The following table reports calculated formation energy and effective hole mass for 8 crystals of space group P2_1/m, obtained with rev-vdW-DF2 in Quantum ESPRESSO 7.5.

\begin{tabular}{lrr}
\hline
crystal & formation energy (eV/atom) & hole mass (mₑ) \\
\hline
Ge3SnSe4 & -0.30 & 0.18 \\
Ge4Te2SeS & -0.19 & 0.14 \\
Mo2SeS3 & -0.95 & 0.87 \\
Ge4TeSe3 & -0.18 & 0.39 \\
Sn2SeS & -0.54 & 0.40 \\
GeSnTeSe & -0.22 & 0.34 \\
Ge2TeSe & -0.16 & 0.31 \\
GeBiSbTe4 & -0.15 & 0.07 \\
\hline
\end{tabular}

A higher formation energy is, for most of the crystals, accompanied by a smaller effective hole mass. This trend is not without exceptions. Ge4TeSe3 has a higher formation energy than Ge3SnSe4 (-0.18 eV/atom against -0.30 eV/atom), yet its effective hole mass is larger (0.39 mₑ against 0.18 mₑ). A mean effective hole mass of 0.25 mₑ is found for the 5 crystals that contain tellurium, and one of 0.48 mₑ for all others. Among the crystals considered, Mo2SeS3 has the largest effective hole mass (0.87 mₑ), whereas GeBiSbTe4 has the smallest effective hole mass (0.07 mₑ). The calculations leave open whether all of the crystals considered can be made, as some of them exist only on paper.